For 9 crystals that contain tellurium, the formation energy and Debye temperature were calculated with PBE using GPAW and are given below.

| crystal | structure | formation energy (eV/atom) | elastic Debye temperature (K) |
|---|---|---|---|
| Ge4Te3S | Pm-3m | −0.05 | 302.2 |
| Zn2TeSe | P-4m2 | −0.57 | 240.5 |
| Na2YTe2F | Cmmm | −1.67 | 238.4 |
| HgTe | zinc blende | −0.20 | 134.3 |
| CdTe | wurtzite | −0.46 | 157.3 |
| Zn2CdTe3 | P3m1 | −0.45 | 194.4 |
| SnPb3Te4 | Pm-3m | −0.36 | 183.2 |
| GeSn2Te2Se | P3m1 | −0.25 | 194.2 |
| SrTe | rock salt | −1.74 | 203.4 |

The highest formation energy belongs to Ge4Te3S (−0.05 eV/atom), the lowest to SrTe (−1.74 eV/atom). The Debye temperature varies without a discernible dependence on the formation energy.